# Crystals that contain silicon: minimum direct gaps from calculation

Using VASP, the minimum direct gaps of the 12 crystals that contain silicon collected in this table were computed with r2SCAN+D4. Structural relaxation had been carried out separately with PBEsol, prior to the calculations reported here. Mean atomic masses were obtained from the formulas and are not outputs of the calculations.

```
crystal,structure,mean atomic mass (u),minimum direct gap (eV)
Na2SiO3,Cmc2_1,20.34,4.864
Cs2SiTe4,P-1,114.90,1.534
Cu4SiCS6,C2,40.55,0.913
SiC,P6_3mc,20.05,3.555
SiO2,I4_1/amd,20.03,7.865
CsAlSiO4,Pna2_1,36.00,5.375
SiO2,fluorite,20.03,2.669
Cs2SiSe4,C2/m,87.11,2.253
SiO2,P3_121,20.03,6.769
Li4SiCS6,C2,21.68,1.773
SiO2,P4_12_12,20.03,6.214
Si3N4,I-43d,20.04,4.887
```

At the upper end of the range of minimum direct gap lies SiO2 (I4_1/amd) with 7.865 eV, and at the lower end Cu4SiCS6 with 0.913 eV. In most cases, a higher mean atomic mass goes together with a smaller minimum direct gap.

One deviation concerns CsAlSiO4 and SiO2 (fluorite), where the mean atomic mass is higher for CsAlSiO4 (36.00 u, compared with 20.03 u for SiO2 (fluorite)) but the minimum direct gap of CsAlSiO4 (5.375 eV) is larger than that of SiO2 (fluorite) (2.669 eV). On average, crystals that contain oxygen (6 of them) show a minimum direct gap of 5.626 eV, and the others one of 2.486 eV.